## Crystals that contain phosphorus: density, volume per atom and formation energy

Below are LDA results for 11 crystals that contain phosphorus. The calculations were run in CP2K 2026.2 and give the density, volume per atom and formation energy of each crystal.

```
crystal        structure  density (g/cm³)  volume per atom (Å³)  formation energy (eV/atom)
YP2               P6/mmm            4.729                 17.66                      -0.849
AlGaPN            Pmn2_1            3.961                 14.85                      -0.598
AlGa2InPN3            Pm            5.282                 13.92                      -0.536
B4AsP3              Amm2            3.721                 11.78                      -0.355
Al2In4P3N3            Cm            5.037                 17.81                      -0.321
Ga4InSbP4            R3m            4.763                 22.29                      -0.271
GaInAsP             Pmm2            5.135                 23.48                      -0.268
Ga4In2Sb3AsP2         P1            5.444                 25.69                      -0.210
In7SbAs5P            R3m            5.622                 28.08                      -0.177
AlGa2In3Sb4P2         C2            5.291                 27.72                      -0.164
SiPbAsP              R3m            5.317                 26.64                       0.060
```

The volume per atom generally increases with the formation energy. This holds for most, though not necessarily all, of the crystals. B4AsP3 and YP2 run against this trend. B4AsP3 has the higher formation energy (-0.355 eV/atom against -0.849 eV/atom). Yet its volume per atom is smaller, at 11.78 Å³ against 17.66 Å³. The formation energy of SiPbAsP is the highest in this set, at 0.060 eV/atom. At the other end, YP2 has a formation energy of -0.849 eV/atom. Averaged over the 5 crystals that contain arsenic, the formation energy is -0.190 eV/atom. Averaged over the rest, it is -0.457 eV/atom.